### Minimum direct gap and minimum optical phonon frequency of crystals of three elements

This table holds the minimum direct gap and minimum optical phonon frequency of 10 crystals of three elements. The numbers come from SCAN calculations run in VASP.

```
crystal                    minimum direct gap (eV)  min. optical phonon at Γ (cm⁻¹)
MgTiO3 (cubic perovskite)                     2.92                             -251
YScN2 (P4/mmm)                                0.43                             -143
Pb2SeS (P4/mmm)                               0.47                              -54
KMgCl3 (cubic perovskite)                     5.81                               48
YAlO3 (R32)                                   4.91                              129
TiGeO4 (Cmmm)                                 1.67                              149
YAlO3 (P3m1)                                  3.78                              149
GaB3P4 (P-43m)                                0.71                              215
ScInN2 (P-4m2)                                2.22                              217
HfNiSi (half-Heusler)                         1.34                              242
```

We find no clear link between minimum optical phonon frequency and minimum direct gap in this data. Check the table for negative frequencies. Each one is an imaginary frequency. When you find one, the structure is not stable in this form.